The table below holds 15 crystals of three elements. Its columns give the volume per atom, bulk modulus, birefringence and Young's modulus. The values come from calculations with PBE in Quantum ESPRESSO.

```
crystal         structure  volume per atom (Å³)  bulk modulus (GPa)  birefringence, extraordinary less ordinary index  Young's modulus (GPa)
Si5PbC6              P31m                 11.57                 188                                              0.07                  362.4
KTaO3    cubic perovskite                 13.05                 187                                              0.00                  302.9
Li2ZrN2             P-3m1                 10.22                 132                                             −0.62                  264.8
YAlN2                R-3m                 11.60                 186                                              0.04                  224.6
LiTaO3                R3c                 10.82                 123                                              0.02                  208.5
PbZrO3   cubic perovskite                 14.66                 155                                              0.00                  199.5
NaLuO2           I4_1/amd                 12.71                 108                                              0.02                  174.6
Ga3BP4              P-43m                 18.30                  91                                              0.00                  152.9
KMgF3    cubic perovskite                 13.29                  67                                              0.00                  106.4
LaClO              P4/nmm                 19.85                  68                                             −0.06                   83.9
Li2BrCl            P4/mmm                 19.08                  28                                             −0.01                   44.2
Na4H3Cl             Pm-3m                 17.83                  23                                              0.00                   39.8
Na4HCl3             Pm-3m                 21.88                  23                                              0.00                   35.9
K4IF3               Pm-3m                 29.71                  17                                              0.00                   24.7
LaIO               P4/nmm                 29.36                  14                                             −0.27                   24.6
```

- The range of the Young's modulus runs from 24.6 GPa for LaIO to 362.4 GPa for Si5PbC6.
- A higher bulk modulus usually means a higher Young's modulus in this table. The link is a tendency, not an exact one.
- An exception appears with YAlN2 and Li2ZrN2. Of the two, YAlN2 has the higher bulk modulus: 186 GPa versus 132 GPa. Its Young's modulus, however, is lower: 224.6 GPa versus 264.8 GPa.